Calculated defect formation energy and maximum shift of a host atom of point defects in crystals that contain tantalum

We start from a table of 10 point defects in crystals that contain tantalum. For each one it gives the defect formation energy and maximum shift of a host atom, as calculated with PBE+D3(BJ) in VASP.

| crystal | crystal structure | defect | defect formation energy (eV) | max. shift of a host atom (Å) |
|---|---|---|---|---|
| TaWMo2S8 | Pmm2 | Ta interstitial, cell of 25 atoms | -0.188 | 2.998 |
| Ta2Se | P4/nmm | B interstitial, cell of 25 atoms | 1.016 | 0.358 |
| TaWTeSe3 | P3m1 | Te vacancy, cell of 23 atoms | 1.908 | 0.219 |
| TaWSe2S2 | P3m1 | F interstitial, cell of 25 atoms | -0.671 | 0.122 |
| TaNbPdS6 | Cm | Pd interstitial, cell of 28 atoms | -0.047 | 0.109 |
| TaWMo2Se8 | P-6m2 | H interstitial, cell of 37 atoms | 0.838 | 0.099 |
| TaW3Se8 | Pmm2 | Se vacancy (site 4 of 4), cell of 23 atoms | 3.411 | 0.094 |
| TaMoSe4 | P-6m2 | Mo-on-Ta antisite, cell of 24 atoms | 0.319 | 0.040 |
| TaNbMo2S8 | P-6m2 | Ta-on-Mo antisite, cell of 36 atoms | -0.494 | 0.037 |
| TaW3Se4S4 | P3m1 | Ta-on-W antisite (next to 6 Se), cell of 36 atoms | -0.540 | 0.032 |

Looking down the defect formation energy column, the largest value belongs to the Se vacancy in TaW3Se8 (3.411 eV) and the smallest to the F interstitial in TaWSe2S2 (-0.671 eV). Knowing the defect formation energy of a crystal here tells us little about its maximum shift of a host atom. Averaged over the 5 crystals that contain sulfur, the defect formation energy is -0.388 eV, against 1.498 eV for the remaining crystals.

Each defect is neutral, and its energy is taken relative to the pure elements with which atoms are exchanged.